Crystals that contain lead: band gap and effective electron mass

The table lists the band gap and effective electron mass of 7 crystals that contain lead, calculated with LDA (VWN) in FLEUR MaX-R8.1. The crystal structures had previously been relaxed with rev-vdW-DF2. Unlike the other columns, the mean atomic mass comes directly from the formula.

\begin{tabular}{lrrrr}
\hline
crystal & structure & mean atomic mass (u) & band gap (eV) & electron mass (mₑ) \\
\hline
Ge3PbTe3S & Pm & 104.99 & 0.3 & 0.46 \\
Sr2Pb2SO3 & Fmm2 & 83.71 & 0.6 & 0.32 \\
Pb2SeS & Amm2 & 131.36 & 0.6 & 0.13 \\
CdPbO2 & P4mm & 87.90 & 1.4 & 0.68 \\
MgPbO2 & P4mm & 65.88 & 1.8 & 0.58 \\
SnPbI4 & R-3m & 138.92 & 1.8 & 0.31 \\
SnPbBr4 & R-3m & 107.59 & 2.0 & 0.40 \\
\hline
\end{tabular}

The effective electron mass tends to fall as the mean atomic mass rises. Ge3PbTe3S and Sr2Pb2SO3 go against this: Ge3PbTe3S has the higher mean atomic mass (104.99 u against 83.71 u), yet its effective electron mass is larger (0.46 mₑ against 0.32 mₑ). The 3 crystals that contain oxygen have a mean effective electron mass of 0.53 mₑ. The others average 0.33 mₑ.